## Shear modulus, transverse speed of sound and density for a set of crystals that contain tin

This file holds shear modulus, transverse speed of sound and density for 14 crystals that contain tin. The values come from PET-OMat-S calculations run in UPET.

```
crystal             structure  shear modulus (GPa)  transverse speed of sound (km/s)  density (g/cm³)
Si4GeSn                  P3m1                   45                               3.5             3.61
TiSn3Se2S6                 C2                   23                               2.3             4.29
TiSnSe4                  Imma                   18                               1.9             5.19
LiSnTeSe                  R3m                   19                               1.9             5.43
Mg3Sn2PbSe6              C2/m                   28                               2.2             5.52
Sn3Se2S                  Immm                   23                               2.0             5.63
SrSnO3       cubic perovskite                   87                               3.8             6.07
GeSn3C2                    Cm                   47                               2.8             6.22
Sn3N4                   I-43d                   43                               2.6             6.40
SnO2                     Pbcn                   77                               3.4             6.74
MgMn6Ge3Sn3             P-6m2                   52                               2.7             7.35
Ni3Sn2Sb2                  Cm                   42                               2.2             8.44
In4Ni5Sn                   Cm                   26                               1.7             8.52
NiCuSn                 I4/mmm                   48                               2.3             8.87
```

As a rule of thumb, a higher transverse speed of sound comes with a higher shear modulus in this table. Some crystals do not follow it. Compare Si4GeSn and MgMn6Ge3Sn3. Si4GeSn has the higher transverse speed of sound, 3.5 km/s against 2.7 km/s. But its shear modulus is lower, 45 GPa against 52 GPa. Likewise, TiSn3Se2S6 has a higher transverse speed of sound than Mg3Sn2PbSe6, 2.3 km/s against 2.2 km/s, but a lower shear modulus, 23 GPa against 28 GPa. The highest shear modulus belongs to SrSnO3 (87 GPa). The lowest shear modulus belongs to TiSnSe4 (18 GPa).